This entry collects mean nearest-neighbour distance and electron affinity of 15 films that contain silicon, each obtained with LDA in CP2K.

| crystal | crystal structure | film | mean nearest-neighbour distance (Å) | electron affinity (eV) |
|---|---|---|---|---|
| SiGe2Pb(11-20) | P3m1 | 4.2 Å | 2.400 | 4.573 |
| Si3Ge2C(11-20) | P3m1 | 3.6 Å | 2.049 | 4.431 |
| SiC(10-10) | NiAs type | 4.9 Å | 1.943 | 5.913 |
| Zr3Si3Se4O8(001) | – | 8 Å, Se at the surface | 1.865 | 4.522 |
| Si5SnC6(10-10) | P31m | 14.3 Å | 1.851 | 4.208 |
| Zr3Si3S4O8(001) | – | 8 Å, S at the surface | 1.831 | 4.843 |
| CdSiN2(010) | Pna2_1 | 10.0 Å | 1.824 | 4.428 |
| Si15Sb2N18(0001) | – | 7 Å, Sb at the surface | 1.789 | 4.082 |
| TiSiO4(100) | Cmmm | 9.4 Å | 1.766 | 7.188 |
| SiO2(100) | rutile | 10.6 Å | 1.729 | 4.185 |
| ZrSiO4(001) | – | 8 Å, O at the surface | 1.727 | 3.713 |
| SiGeO4(100) | P-42_1m | 4.3 Å | 1.725 | 5.654 |
| SnSiO4(100) | Pmn2_1 | 4.4 Å | 1.723 | 7.160 |
| Si15P2N18(0001) | – | 7 Å, P at the surface | 1.701 | 4.696 |
| Si3N4(0001) | – | 7 Å, N at the surface | 1.671 | 4.227 |

Knowing the mean nearest-neighbour distance of a crystal here says little about its electron affinity. A close mean nearest-neighbour distance, 1.727 Å against 1.725 Å, does not give ZrSiO4(001) and SiGeO4(100) a close electron affinity, which is 3.713 eV against 5.654 eV.